**Table of formation energy, bulk modulus and elastic constant C44 for crystals that contain carbon**

Listed here are 7 crystals that contain carbon with their formation energy, bulk modulus and elastic constant C44. The values come from calculations with PET-MAD-S 1.6, run in UPET.

| crystal | structure | formation energy (eV/atom) | bulk modulus (GPa) | C44 (GPa) |
|---|---|---|---|---|
| Hf3TiC4 | P4/mmm | -1.07 | 220.3 | 161 |
| Hf4CN2 | I4/mmm | -1.49 | 191.2 | 143 |
| ZrHfCN | P4/mmm | -1.57 | 210.9 | 139 |
| TaSiC2 | R3m | -0.06 | 207.1 | 79 |
| MgTi4InC2 | P-6m2 | -0.71 | 109.0 | 63 |
| MgSnCS | R3m | 0.26 | 55.0 | 19 |
| In7CCl12 | R-3 | -0.88 | 25.0 | 8 |

The bulk modulus ranges from 25.0 GPa for In7CCl12 to 220.3 GPa for Hf3TiC4. The elastic constant C44 and the bulk modulus mostly rise together in this table. Hf4CN2 runs against this tendency: its elastic constant C44 of 143 GPa is higher than that of ZrHfCN (139 GPa), yet its bulk modulus, 191.2 GPa, is lower than the 210.9 GPa of ZrHfCN. Among the 3 crystals that contain hafnium, the bulk modulus averages 207.5 GPa. The remaining crystals average 99.0 GPa.